For 16 crystals of three elements, the band gaps given below were calculated with HSEsol using VASP. All structures are those obtained by prior relaxation with PBEsol. Unlike the other quantities, the mean atomic mass is taken from the formula rather than calculated.

| crystal | mean atomic mass (u) | band gap (eV) |
|---|---|---|
| KScO2 (R-3m) | 29.01 | 5.29 |
| RbZnF3 (cubic perovskite) | 41.57 | 6.11 |
| Ga2PN (Pmn2_1) | 46.11 | 0.26 |
| NaFeS2 (P4_12_12) | 35.74 | 2.10 |
| MgHgS2 (P-4m2) | 72.25 | 2.05 |
| TiSnO3 (cubic perovskite) | 42.91 | 1.96 |
| CsMgF3 (cubic perovskite) | 42.84 | 8.95 |
| YVO4 (I4_1/amd) | 33.97 | 4.41 |
| Si5GeSn2 (Cmm2) | 56.31 | 0.65 |
| MgAs2O6 (P4_2/mnm) | 30.02 | 2.39 |
| MnInF3 (R3m) | 45.35 | 3.62 |
| CsNiCl3 (P6_3/mmc) | 59.59 | 3.88 |
| Na6BiAs (P-6m2) | 52.73 | 0.27 |
| GaSb2As3 (P3m1) | 89.67 | 0.00 |
| ScAlO3 (R3) | 23.99 | 6.26 |
| GeSb2Se4 (I-4m2) | 90.29 | 0.00 |

A higher mean atomic mass tends to go with a smaller band gap. Although the mean atomic mass of CsNiCl3 is higher than that of TiSnO3 (59.59 u against 42.91 u), its band gap is larger (3.88 eV against 1.96 eV). The mean atomic mass of TiSnO3 (42.91 u) is close to that of CsMgF3 (42.84 u), while the band gap is 1.96 eV and 8.95 eV respectively.